**Calculated volume per atom and density for crystals that contain sulfur**

For 9 crystals that contain sulfur, the volume per atom and density were calculated with rev-vdW-DF2, using CP2K. The results are collected in the table that follows. Mean atomic masses follow from the chemical formulas and are therefore not computed quantities.

```
crystal             mean atomic mass (u)  volume per atom (Å³)  density (g/cm³)
Pb2SeS (P4mm)                      131.4                28.818             7.57
TaNbAu2S6 (Pmc2_1)                  86.0                21.331             6.70
HfTiSe2S2 (P3m1)                    74.7                22.101             5.62
Sn2SeS (Pmc2_1)                     87.1                27.397             5.28
ZrMoTeS3 (P3m1)                     68.5                21.634             5.26
HfSn2S6 (C2/m)                      67.6                23.022             4.87
TiSeS (R3m)                         53.0                20.864             4.22
TiNbS4 (C2/m)                       44.8                19.015             3.92
SeS3 (Im-3m)                        43.8                18.775             3.87
```

The largest volume per atom in the table belongs to Pb2SeS (28.818 Å³), the smallest to SeS3 (18.775 Å³). There is a general tendency for the volume per atom to be larger where the mean atomic mass is higher.

The trend fails for TaNbAu2S6 against HfSn2S6: TaNbAu2S6 leads in mean atomic mass (86.0 u against 67.6 u), but its volume per atom is smaller (21.331 Å³ against 23.022 Å³). Although their mean atomic masses are almost equal (86.0 u for TaNbAu2S6, 87.1 u for Sn2SeS), the two differ markedly in volume per atom, at 21.331 Å³ and 27.397 Å³.